The density and lattice parameter a of 6 crystals of space group P4_12_12 are shown below. They were computed with MACE 0.3.16 at the MACE-MPA-0 level. The column for mean atomic mass is taken from the formula of each crystal. It is not a calculated result.

\begin{tabular}{lrrr}
\hline
crystal & density (g/cm³) & a (Å) & mean atomic mass (u) \\
\hline
CO2 & 3.028 & 4.1034 & 15 \\
GeO2 & 3.596 & 5.1320 & 35 \\
ZnP4 & 3.444 & 5.0158 & 38 \\
GeS2 & 3.002 & 6.0010 & 46 \\
TeO2 & 5.483 & 5.0240 & 53 \\
GeSe2 & 4.486 & 6.2788 & 77 \\
\hline
\end{tabular}

The table shows a tendency. The larger the lattice parameter a, the higher the mean atomic mass, in most cases. GeO2 goes against this tendency when set beside ZnP4. Its lattice parameter a is larger (5.1320 Å against 5.0158 Å). Its mean atomic mass is lower (35 u against 38 u). The lattice parameter a ranges from 4.1034 Å for CO2 to 6.2788 Å for GeSe2. Averaged over the 3 crystals that contain germanium, the lattice parameter a is 5.8039 Å. Averaged over the others, it is 4.7144 Å.